Calculations with WC in SIESTA gave the formation energy, effective electron mass and band gap of 11 crystals that contain oxygen. The table shows the results.

```
crystal     structure  formation energy (eV/atom)  electron mass (mₑ)  band gap (eV)
KMgZn3AsO3       Amm2                     −1.1642               0.084          0.600
LaY2ScO6         P3m1                     −3.6953               1.213          3.537
KLaTi2O6         Amm2                     −3.2889               0.592          1.807
NbPO5          P4/nmm                     −2.4910               1.820          3.115
WSnO5          Pmn2_1                     −1.7849               0.603          0.790
Ba2ZrPbO6      P4/mmm                     −2.6686               0.277          1.071
KCu3O2           R-3m                     −0.5733               1.366          1.250
TaNbP2O10        P4mm                     −2.5430               1.387          3.075
TaPO5          P4/nmm                     −2.5962               0.861          3.535
ZrTiGe2O6        I4mm                     −2.3520               0.410          1.505
Na7AgO4          R-3m                     −0.9892               0.445          0.997
```

Of all crystals here, KCu3O2 has the highest formation energy, with −0.5733 eV/atom. At the other end is LaY2ScO6, with −3.6953 eV/atom. The band gap and the formation energy tend to move in opposite directions. A larger band gap usually goes with a lower formation energy. NbPO5 and Ba2ZrPbO6 break the pattern. The band gap is 3.115 eV for NbPO5 and 1.071 eV for Ba2ZrPbO6. The formation energy is −2.4910 eV/atom for NbPO5 and −2.6686 eV/atom for Ba2ZrPbO6, so that of NbPO5 is higher.